**Calculated elastic constant C44, elastic constant C13 and elastic constant C33 of crystals of four elements**

We calculate the elastic constant C44, elastic constant C13 and elastic constant C33 of 8 crystals of four elements with SevenNet-l3i5 in SevenNet 0.13.0, and the following table reports the results. The formula of each crystal fixes its mean atomic mass, so this column is not a computed result.

```
crystal             mean atomic mass (u)  C44 (GPa)  C13 (GPa)  C33 (GPa)
Cr6CoRuN2 (P4/mmm)                    50      25.89     189.18     511.84
AlNiIrRu (R3m)                        95      19.48     102.85     360.45
CrFeCo6Si8 (R3)                       43      69.68     135.79     320.28
Sr2NbAsO6 (P4/mmm)                    44      51.02      70.67     185.05
ZnCdSn2O6 (R3)                        51      20.72      77.05     163.14
Li3AgH4F8 (R-3m)                      18       5.86      30.92     115.38
SrGa2Ge2O8 (P-3)                      38      24.18      46.91     112.99
VPbSeO2 (P4/mmm)                      74      16.92      42.54      43.98
```

Among these crystals, CrFeCo6Si8 has the highest elastic constant C44, 69.68 GPa, and Li3AgH4F8 the lowest, 5.86 GPa. Crystals with a higher elastic constant C13 mostly have a higher elastic constant C44 as well. Compare AlNiIrRu with Sr2NbAsO6. The elastic constant C13 of AlNiIrRu is higher (102.85 GPa against 70.67 GPa), while its elastic constant C44 is lower (19.48 GPa against 51.02 GPa).